For 7 crystals of space group Imma, the table reports the isotopically pure lattice thermal conductivity at 300 K and band gap, computed at the r2SCAN level in the unnamed code. The mean atomic mass is determined by the formula and is therefore independent of the method used.

```
crystal	lattice thermal conductivity at 300 K, single isotopes (W/(m K))	mean atomic mass (u)	band gap (eV)
Ca2SnO4	12.87	37.6	2.70
MgGaInO4	15.91	39.0	2.93
Zn2SnO4	13.36	44.8	1.59
InGaZnO4	14.06	44.8	2.29
Cd2SnO4	9.24	58.2	0.85
PtSnS4	14.88	73.7	0.93
PtSnSe4	8.71	104.9	0.52
```

- Within the table, the band gap is largest for MgGaInO4, at 2.93 eV, and smallest for PtSnSe4, at 0.52 eV.
- As a tendency, the mean atomic mass is lower for crystals whose band gap is larger.
- MgGaInO4 and Ca2SnO4 run against the tendency: with a band gap of 2.93 eV against 2.70 eV, MgGaInO4 has the larger band gap, whereas its mean atomic mass, 39.0 u against 37.6 u, is higher.